## Mean nearest-neighbour distance and density of states near the Fermi level of films that contain silicon

This table contains 14 films that contain silicon together with their mean nearest-neighbour distance and density of states near the Fermi level, each calculated with PBE as implemented in CP2K.

| crystal | crystal structure | film | mean nearest-neighbour distance (Å) | DOS within 0.2 eV of the Fermi level (states/eV per atom) |
|---|---|---|---|---|
| CaSi2(11-20) | – | 12 Å, Ca at the surface | 2.6123 | 0.2 |
| NiPdSi2(010) | P2_1/m | 5.1 Å | 2.2913 | 0.4 |
| Pt2SiGe(010) | P2_1/m | 7.3 Å | 2.4255 | 0.4 |
| Zr3Ti2Si10(001) | – | 9 Å, Ti at the surface | 2.5143 | 0.4 |
| Ni2PtIrSi4(010) | – | 12 Å, Pt at the surface | 2.3416 | 0.4 |
| PdSi(100) | – | 11 Å, Si at the surface | 2.4390 | 0.4 |
| Ti2Al3Si(001) | – | 12 Å, Si at the surface | 2.7243 | 0.5 |
| W2Si2GeC(110) | – | 9 Å, C at the surface | 2.2003 | 0.5 |
| CoNiSiGe(100) | P2_1 | 13.5 Å | 2.3391 | 0.6 |
| TiIrSi2(010) | P2_1/m | 4.0 Å | 2.5145 | 0.6 |
| WSiGe(110) | I4mm | 9.2 Å | 2.5594 | 0.6 |
| NiSi(100) | Pnma | 5.1 Å | 2.2872 | 0.8 |
| HfNi2Si2(100) | I4/mmm | 7.4 Å | 2.3580 | 0.8 |
| VSi2(0001) | P6_422 | 10.5 Å | 2.4830 | 0.9 |

The data give no indication of a systematic dependence of the density of states near the Fermi level on the mean nearest-neighbour distance. With mean nearest-neighbour distance values of 2.2913 Å and 2.2872 Å, NiPdSi2(010) and NiSi(100) are nearly identical in this respect, yet their density of states near the Fermi level values, 0.4 states/eV per atom and 0.8 states/eV per atom, differ clearly.